Computed minimum direct gap, ionisation energy and electron affinity for films with (11-20) faces

The table below lists the calculated minimum direct gap, ionisation energy and electron affinity of 8 films with (11-20) faces. All values were obtained with HSEsol in the unnamed code. Before these calculations, the structures had been relaxed with PBE.

| crystal | crystal structure | film | minimum direct gap (eV) | ionisation energy (eV) | electron affinity (eV) |
|---|---|---|---|---|---|
| AlIn4Sb3As2(11-20) | R3m | 6.8 Å | 1.0 | 5.2 | 4.4 |
| CdHgTeSe(11-20) | P3m1 | 4.5 Å | 2.5 | 6.1 | 3.5 |
| AlGa2In2As5(11-20) | R3m | 4.2 Å | 2.4 | 5.8 | 3.5 |
| MgZn2O3(11-20) | P3m1 | 6.5 Å | 3.4 | 6.8 | 3.5 |
| Ga3SbAs2(11-20) | P3m1 | 6.3 Å | 1.0 | 5.3 | 4.5 |
| GaInAs2(11-20) | R3m | 6.3 Å | 1.3 | 5.4 | 4.4 |
| CsKPtBr3Cl3(11-20) | R3m | 3.7 Å | 3.2 | 7.4 | 4.2 |
| Si3Sn(11-20) | R3m | 10.2 Å, H-capped | 1.5 | 5.0 | 3.4 |

The 4 crystals that contain arsenic have a mean minimum direct gap of 1.4 eV, while the others average 2.6 eV. Crystals with a larger minimum direct gap tend to have a higher ionisation energy as well. An exception is Si3Sn(11-20): its minimum direct gap is larger than that of Ga3SbAs2(11-20) (1.5 eV against 1.0 eV), yet its ionisation energy is lower (5.0 eV against 5.3 eV).